Using SevenNet-l3i5 in SevenNet 0.13.0, we calculate the elastic constant C11 and bulk modulus for each of 13 crystals that contain silicon. The table shows the values.

| crystal | structure | C11 (GPa) | bulk modulus (GPa) |
|---|---|---|---|
| MoSiC2 | P6_3mc | 401.90 | 271.65 |
| HfSi7C8 | P3m1 | 350.93 | 192.01 |
| ZnSiN2 | R3m | 326.70 | 184.60 |
| Co2Si | antifluorite | 285.46 | 189.42 |
| Si2SnC3 | P3m1 | 276.10 | 148.88 |
| CoPtSi | half-Heusler | 267.04 | 190.44 |
| MgNi4Si | P-6m2 | 260.39 | 174.72 |
| Ni4SiSn | P-6m2 | 228.45 | 178.32 |
| NiPtSi | half-Heusler | 211.52 | 164.05 |
| Mn2SiO4 | spinel | 205.73 | 170.67 |
| CdNi2Si | P6_3/mmc | 203.31 | 113.94 |
| SiGe3Sn2 | P3m1 | 77.02 | 54.04 |
| SiSn2Pb | R3m | 56.81 | 41.40 |

The bulk modulus ranges from 41.40 GPa for SiSn2Pb to 271.65 GPa for MoSiC2. Crystals with a higher bulk modulus mostly have a higher elastic constant C11 as well. Ni4SiSn and Si2SnC3 go against this tendency. The bulk modulus of Ni4SiSn is higher (178.32 GPa against 148.88 GPa), yet its elastic constant C11 is lower (228.45 GPa against 276.10 GPa). The mean bulk modulus comes to 105.66 GPa for the 4 crystals that contain tin and to 183.50 GPa for the others.